Mean nearest-neighbour distance, formation energy and density of crystals that contain nitrogen

Values of mean nearest-neighbour distance, formation energy and density for 14 crystals that contain nitrogen. They were calculated in Quantum ESPRESSO with PBE. The mean atomic mass is not a calculated result. It follows from the formula.

| crystal | structure | mean nearest-neighbour distance (Å) | formation energy (eV/atom) | density (g/cm³) | mean atomic mass (u) |
|---|---|---|---|---|---|
| Al3B3PN5 | P3m1 | 1.71 | -0.806 | 3.16 | 17.9 |
| ScN | P6_3/mmc | 2.15 | -1.837 | 3.62 | 29.5 |
| TiCrCN | R3m | 2.07 | -0.744 | 5.60 | 31.5 |
| Sc5ZrN6 | C2/m | 2.25 | -1.941 | 4.79 | 33.3 |
| YSc4N5 | Immm | 2.26 | -1.846 | 4.63 | 33.9 |
| Al2GaIn2N5 | R3m | 1.97 | -0.506 | 5.43 | 42.3 |
| Zr3VCN3 | Amm2 | 2.22 | -1.354 | 6.80 | 47.3 |
| Nb3VN4 | P-6m2 | 2.19 | -1.128 | 7.70 | 48.2 |
| Ag3NO4 | P-43n | 1.77 | 0.045 | 6.42 | 50.2 |
| Zr4C3N | R-3m | 2.32 | -1.158 | 6.71 | 51.9 |
| Zr2Nb3C2N3 | I4mm | 2.22 | -1.066 | 7.55 | 52.7 |
| YIn4N5 | I4/m | 2.30 | -0.111 | 7.68 | 61.8 |
| ZrTaN2 | P-6 | 2.17 | -1.314 | 10.20 | 75.0 |
| Ti2Ta2CN | Pm | 2.12 | -0.895 | 10.13 | 80.6 |

- The mean atomic mass follows the density in most cases. A higher density tends to mean a higher mean atomic mass.
- Compare TiCrCN with YSc4N5. TiCrCN has the higher density (5.60 g/cm³ against 4.63 g/cm³), but its mean atomic mass is lower (31.5 u against 33.9 u).
- The volume per atom of YSc4N5 is 12.2 Å³, against 9.3 Å³ for TiCrCN. This is why YSc4N5 is the less dense of the two, despite its heavier atoms.
- A further case runs against the trend. Zr3VCN3 has a higher density than Ag3NO4 (6.80 g/cm³ and 6.42 g/cm³). Even so, the mean atomic mass of Zr3VCN3 is lower than that of Ag3NO4 (47.3 u and 50.2 u).
- Density is mean atomic mass over volume per atom. Ag3NO4 has the heavier atoms, but its volume per atom of 13.0 Å³ exceeds the 11.6 Å³ of Zr3VCN3 by enough to make it less dense.
- Split the table by whether the crystals contain scandium. The 3 that do have a mean density of 4.35 g/cm³. The others average 7.03 g/cm³.
- For density, the top value is 10.20 g/cm³, for ZrTaN2. The bottom value is 3.16 g/cm³, for Al3B3PN5.